### Point defects in crystals that contain silicon: computed outward shift of the neighbours and density of states near the Fermi level

Listed below are the outward shift of the neighbours and density of states near the Fermi level of 9 point defects in crystals that contain silicon. The values were calculated with the unnamed code at the r2SCAN level.

```
crystal	crystal structure	defect	mean outward shift of neighbours (Å)	DOS within 0.4 eV of the Fermi level (states/eV per atom)
VSiC2	P3m1	C vacancy (site 4 of 6), cell of 47 atoms	-0.193	0.4
Si3Ge3SnC	Pmm2	C vacancy, cell of 31 atoms	-0.095	0.2
Si4Ge5Sn	R3m	Ge vacancy (site 2 of 5), cell of 29 atoms	-0.621	0.2
TiSi2	Cmcm	Si vacancy (8-fold site), cell of 29 atoms	-0.016	0.3
Ti3PtSi4	Pm	Ti-on-Pt antisite, cell of 32 atoms	0.012	0.5
WMoSi2Ge2	Amm2	Ge-on-Si antisite (next to 3 Ge, 3 Mo, 2 Si and 2 W), cell of 36 atoms	0.024	0.2
BaPtSi3	I4mm	Pt vacancy, cell of 24 atoms	0.225	0.3
ThOsSi3	I4mm	Si vacancy (5-fold site), cell of 24 atoms	0.166	0.3
ThLaPt4Si4	Cmmm	Si vacancy (site 2 of 2), cell of 29 atoms	0.021	0.5
```

The densities of states near the Fermi level are not ordered in any evident manner by the outward shifts of the neighbours. The upper end of the outward shift of the neighbours range is occupied by the Pt vacancy in BaPtSi3 (0.225 Å) and the lower end by the Ge vacancy in Si4Ge5Sn (−0.621 Å). For the 3 crystals that contain germanium, the outward shift of the neighbours averages −0.231 Å, against 0.036 Å for all other entries.